Films with (100) faces that contain copper and their calculated work function and density of states near the Fermi level

The table below lists the work function and density of states near the Fermi level of 12 films with (100) faces that contain copper, all of which were calculated with PBEsol in VASP 6.6.1. All calculations start from structures that had previously been relaxed with PBE.

\begin{tabular}{lrrrr}
\hline
crystal & crystal structure & film & work function (eV) & DOS within 0.2 eV of the Fermi level (states/eV per atom) \\
\hline
AlCu(100) & C2/m & 15.9 Å & 4.08 & 0.29 \\
Cu2AgSn(100) & P2\_1/m & 10.0 Å & 4.39 & 0.36 \\
CuAuSn4Bi4(100) & C2 & 13.2 Å & 4.16 & 0.45 \\
CuS2(100) & Pnnm & 11.8 Å & 5.25 & 0.45 \\
MgCu2SnSe4(100) & C2/m & 6.3 Å & 5.53 & 0.46 \\
LaCu2Ge2(100) & I4/mmm & 8.5 Å & 3.99 & 0.52 \\
ScCu3(100) & I4/mmm & 7.9 Å & 3.92 & 0.62 \\
Cu3Se2(100) & P-42\_1m & 12.8 Å & 5.50 & 0.73 \\
SrCu2O3(100) & Pmmn & 8.0 Å & 4.29 & 0.74 \\
TiCu(100) & P4/nmm & 10.9 Å & 3.62 & 0.88 \\
TiCu2Mo(100) & Pmn2\_1 & 8.8 Å & 4.60 & 0.91 \\
Co3NiCu2(100) & C2/m & 8.3 Å & 5.09 & 1.36 \\
\hline
\end{tabular}

Knowing the work function of a crystal in this table tells us little about its density of states near the Fermi level. The work function ranges from 3.62 eV for TiCu(100) up to 5.53 eV for MgCu2SnSe4(100).